### Computed density, maximum zone-centre phonon frequency without LO shift and lattice parameter a for crystals of space group Pmmm that contain sulfur

Listed below are the density, maximum zone-centre phonon frequency without LO shift and lattice parameter a of 13 crystals of space group Pmmm that contain sulfur. All values were calculated with PET-OMAD-S in UPET 0.3.1.

| crystal | density (g/cm³) | max. phonon at Γ, no LO shift (cm⁻¹) | a (Å) |
|---|---|---|---|
| Sn6Te3SeS2 | 6.1 | 164.4 | 4.29 |
| SnPb3Se2S2 | 7.5 | 188.1 | 4.22 |
| Ba2AuSbS4 | 5.3 | 297.9 | 4.20 |
| Cd8Te7S | 7.3 | 165.9 | 4.18 |
| Ge8Te7S | 6.3 | 171.7 | 4.13 |
| Ge6Te3SeS2 | 5.8 | 196.7 | 4.01 |
| Ge4Se3S | 5.6 | 181.0 | 3.89 |
| LiInS2 | 3.2 | 312.1 | 3.62 |
| Pt3PbS4 | 9.1 | 443.4 | 3.46 |
| Pt3SnS4 | 8.6 | 447.3 | 3.44 |
| Pt3GeS4 | 8.5 | 447.8 | 3.43 |
| LiGaS2 | 2.7 | 344.2 | 3.39 |
| LiAlS2 | 2.0 | 505.6 | 3.33 |

- Among these crystals, LiAlS2 has the highest maximum zone-centre phonon frequency without LO shift, at 505.6 cm⁻¹, and Sn6Te3SeS2 the lowest maximum zone-centre phonon frequency without LO shift, at 164.4 cm⁻¹.
- The crystals with a higher maximum zone-centre phonon frequency without LO shift mostly have a smaller lattice parameter a.
- Compared with Ge4Se3S, Ba2AuSbS4 has the higher maximum zone-centre phonon frequency without LO shift (297.9 cm⁻¹ against 181.0 cm⁻¹), yet its lattice parameter a is larger, at 4.20 Å against 3.89 Å.
- In the series LiAlS2 505.6 cm⁻¹, LiGaS2 344.2 cm⁻¹, LiInS2 312.1 cm⁻¹, one element moves down its group and the maximum zone-centre phonon frequency without LO shift decreases at each step.
- The 3 crystals that contain platinum have a mean maximum zone-centre phonon frequency without LO shift of 446.2 cm⁻¹, the others one of 252.8 cm⁻¹.